For this entry we calculated the minimum direct gap and ionisation energy of 8 films with (11-20) faces that contain sulfur, using PBE+D3(BJ) as implemented in VASP. We did not relax the structures again here. They come from an earlier relaxation with PBEsol.

| crystal | crystal structure | film | minimum direct gap (eV) | ionisation energy (eV) |
|---|---|---|---|---|
| Mg2Zn3S5(11-20) | R3m | 7.7 Å | 2.871 | 6.17 |
| GaCuTeS(11-20) | R3m | 4.0 Å | 1.777 | 5.34 |
| Zn3BeSeS3(11-20) | P3m1 | 7.5 Å | 2.763 | 5.95 |
| Zn3SeS2(11-20) | P3m1 | 5.8 Å | 2.340 | 5.84 |
| Zn2SeS(11-20) | R3m | 7.8 Å | 2.244 | 5.84 |
| NaBiS2(11-20) | R-3m | 12.0 Å | 1.686 | 4.77 |
| MgZn2CdS4(11-20) | P3m1 | 9.8 Å | 2.480 | 6.15 |
| MgZn3S4(11-20) | P3m1 | 9.6 Å | 2.806 | 6.12 |

No crystal in the table has an ionisation energy above that of Mg2Zn3S5(11-20) (6.17 eV) or below that of NaBiS2(11-20) (4.77 eV). There is a rough trend in the table: a higher ionisation energy mostly comes with a larger minimum direct gap. Take MgZn2CdS4(11-20) (ionisation energy 6.15 eV, minimum direct gap 2.480 eV) and Zn3BeSeS3(11-20) (ionisation energy 5.95 eV, minimum direct gap 2.763 eV). The first has the higher ionisation energy, but its minimum direct gap is smaller, which goes against the trend.